### Layer spacing, mean nearest-neighbour distance and energy above the bulk of sheets that contain indium

The table below lists layer spacing, mean nearest-neighbour distance and energy above the bulk for 16 sheets that contain indium, calculated with MACE-MPA-0+D3(BJ) in MACE.

| crystal | form | layer spacing (Å) | mean nearest-neighbour distance (Å) | energy above the bulk (J/m²) |
|---|---|---|---|---|
| AlIn2Se3 | 2 layers | 8.52 | 2.5159 | 0.25 |
| InAgI4 | 2 layers | 6.62 | 2.9304 | 0.26 |
| GaIn3Se4 | 2 layers | 8.47 | 2.5987 | 0.27 |
| MgIn2Se4 | 2 layers | 13.34 | 2.5846 | 0.28 |
| In6Se5S | 2 layers | 8.55 | 2.6321 | 0.28 |
| InTe | 3 layers | 8.88 | 2.8178 | 0.29 |
| Ga3In3TeSe5 | 2 layers | 8.33 | 2.5524 | 0.29 |
| In2TeSe | 3 layers | 8.68 | 2.7563 | 0.31 |
| GaInSe2 | 3 layers | 8.32 | 2.5771 | 0.31 |
| Ga5InTe5Se | 2 layers | 7.30 | 2.5763 | 0.33 |
| GaInS3 | 2 layers | 9.43 | 2.3408 | 0.35 |
| GaInS2 | 4 layers | 8.00 | 2.4495 | 0.37 |
| InSb3Te3Se3 | 2 layers | 9.60 | 2.8591 | 0.42 |
| InSbTe2Se | 2 layers | 9.66 | 2.9247 | 0.47 |
| InBi4SbTe9 | 2 layers | 10.11 | 3.0387 | 0.48 |
| InSe | 4 layers | 4.66 | 2.6869 | 0.51 |

There is no discernible trend of mean nearest-neighbour distance with energy above the bulk among these entries.